For 9 crystals of space group Ama2, the volume per atom and maximum zone-centre phonon frequency without LO shift were calculated with MACE-MPA-0, using MACE 0.3.16, and are collected in the table below. The mean atomic mass is simply worked out from the formula, not obtained from the calculations.

| crystal | volume per atom (Å³) | mean atomic mass (u) | max. phonon at Γ, no LO shift (cm⁻¹) |
|---|---|---|---|
| CdCu2SiO4 | 12.6 | 41 | 873 |
| MgMn2Ir | 14.6 | 82 | 349 |
| VRe2Sn | 16.1 | 136 | 268 |
| ZnCu2GeS4 | 19.3 | 49 | 351 |
| CdCu2GeS4 | 20.7 | 55 | 323 |
| SiGe | 21.7 | 50 | 396 |
| CdCu2SiSe4 | 23.6 | 73 | 352 |
| Ag2GePbSe4 | 25.8 | 101 | 237 |
| GaInAg2Se4 | 27.7 | 90 | 225 |

As a tendency, a higher maximum zone-centre phonon frequency without LO shift goes with a lower mean atomic mass. A few crystals may depart from it. An exception can be seen in VRe2Sn and GaInAg2Se4. With a maximum zone-centre phonon frequency without LO shift of 268 cm⁻¹ against 225 cm⁻¹, VRe2Sn has the higher maximum zone-centre phonon frequency without LO shift, and still its mean atomic mass is higher: 136 u against 90 u for GaInAg2Se4. A mean maximum zone-centre phonon frequency without LO shift of 540 cm⁻¹ is found for the 3 crystals that contain silicon, against 292 cm⁻¹ for the remaining ones. The highest maximum zone-centre phonon frequency without LO shift belongs to CdCu2SiO4, at 873 cm⁻¹. The lowest maximum zone-centre phonon frequency without LO shift belongs to GaInAg2Se4, at 225 cm⁻¹.